Here we have 7 point defects in crystals that contain nitrogen. For each one the table gives the density of states near the Fermi level, defect formation energy, maximum shift of a host atom and outward shift of the neighbours. These are calculated values, from r2SCAN runs in VASP.

```
crystal    crystal structure                                              defect  DOS within 0.4 eV of the Fermi level (states/eV per atom)  defect formation energy (eV)  max. shift of a host atom (Å)  mean outward shift of neighbours (Å)
Hf2CN                   R-3m                   N-on-C antisite, cell of 28 atoms                                                      0.222                          -1.5                           0.02                                 0.018
WMo7N8                    Cm          Mo vacancy (site 5 of 5), cell of 31 atoms                                                      0.373                           0.9                           0.14                                 0.000
Hf3TiN4                Pm-3m                        Ti vacancy, cell of 31 atoms                                                      0.340                           1.6                           0.10                                 0.102
TiMoN2              P6_3/mmc                        Mo vacancy, cell of 31 atoms                                                      0.491                           2.4                           0.28                                 0.098
ZrTiN2                  R-3m                        Ti vacancy, cell of 27 atoms                                                      0.284                           2.8                           0.13                                 0.120
Hf4CN3                  R-3m  Hf vacancy (next to 3 C and 3 N), cell of 31 atoms                                                      0.226                           4.5                           0.12                                 0.097
Zr2Hf2C3N               R-3m                        Hf vacancy, cell of 31 atoms                                                      0.183                           7.1                           0.14                                 0.123
```

For the Hf vacancy in Zr2Hf2C3N the defect formation energy is 7.1 eV. No crystal in the table goes above that. For the N-on-C antisite in Hf2CN it is -1.5 eV, and none goes below. The defect formation energy and the outward shift of the neighbours tend to rise together in this table. A crystal with a higher defect formation energy will most often have a larger outward shift of the neighbours. A few may break the pattern. The trend does not hold for every pair. Compare the Hf vacancy in Hf4CN3 with the Ti vacancy in Hf3TiN4. The defect formation energy of the Hf vacancy in Hf4CN3 is 4.5 eV, that of the Ti vacancy in Hf3TiN4 is 1.6 eV. But the outward shift of the neighbours of the Hf vacancy in Hf4CN3 is smaller, at 0.097 Å against 0.102 Å. We treat neutral defects only. Their energies assume the atoms come from, or go to, the pure elements.